# Computed formation energy and volume per atom across crystals of space group P3m1 that contain sulfur

The table lists the formation energy and volume per atom of 8 crystals of space group P3m1 that contain sulfur, calculated with WC in GPAW 26.7.0.

\begin{tabular}{lrr}
\hline
crystal & formation energy (eV/atom) & volume per atom (Å³) \\
\hline
Cd3HgSe2S2 & -0.49 & 26.6 \\
Hg6SeS5 & -0.20 & 26.3 \\
CdHg3S4 & -0.31 & 25.5 \\
Cd6SeS5 & -0.62 & 25.2 \\
Zn3HgSe2S2 & -0.58 & 22.3 \\
MgZnCdS3 & -0.94 & 22.1 \\
Zn6SeS5 & -0.80 & 19.7 \\
AlAgS2 & -0.74 & 18.0 \\
\hline
\end{tabular}

As a tendency, a higher formation energy goes with a larger volume per atom. Compare AlAgS2 with MgZnCdS3: the formation energy is -0.74 eV/atom against -0.94 eV/atom, so higher for AlAgS2, while the volume per atom of AlAgS2 is smaller, 18.0 Å³ against 22.1 Å³. Moving one element down its group gives Zn6SeS5 19.7 Å³, Cd6SeS5 25.2 Å³, Hg6SeS5 26.3 Å³, and the volume per atom increases at each step.